Films with (100) faces, calculated electron affinity and minimum direct gap

The electron affinity and minimum direct gap of 15 films with (100) faces were calculated with TPSS, using VASP, and are given in the table. Geometries come from an earlier relaxation with r2SCAN.

```
crystal	crystal structure	film	electron affinity (eV)	minimum direct gap (eV)
CsCSN(100)	Pnma	4.1 Å	1.4	4.5
SrZrO3(100)	Pnma	8.7 Å	2.1	3.7
SiGeO4(100)	Cmmm	9.2 Å	4.9	2.9
SrCaTi2O6(100)	I-42m	10.8 Å	3.6	2.7
GaAlN2(100)	Pca2_1	13.6 Å	3.3	2.4
ThSO(100)	P4/nmm	7.9 Å	2.7	2.3
Mg2SeS(100)	Pmmn	3.8 Å	3.2	2.3
CdPb2S3(100)	Immm	4.0 Å	2.8	2.2
Cd2TeSe(100)	Pmn2_1	8.9 Å	4.0	1.6
AlGa2Sb3(100)	Imm2	4.3 Å	3.7	1.4
Pb2SeS(100)	P4/nmm	8.6 Å	3.2	1.3
RbO(100)	Immm	8.3 Å	0.8	1.0
Al4GaSb5(100)	Imm2	8.7 Å	4.0	0.8
Sc5InN6(100)	C2/m	9.6 Å	2.7	0.8
Sn3TeSe2(100)	Immm	8.7 Å	3.8	0.5
```

Minimum direct gap is largest for CsCSN(100) (4.5 eV) and smallest for Sn3TeSe2(100) (0.5 eV). Electron affinity and minimum direct gap are not clearly related here.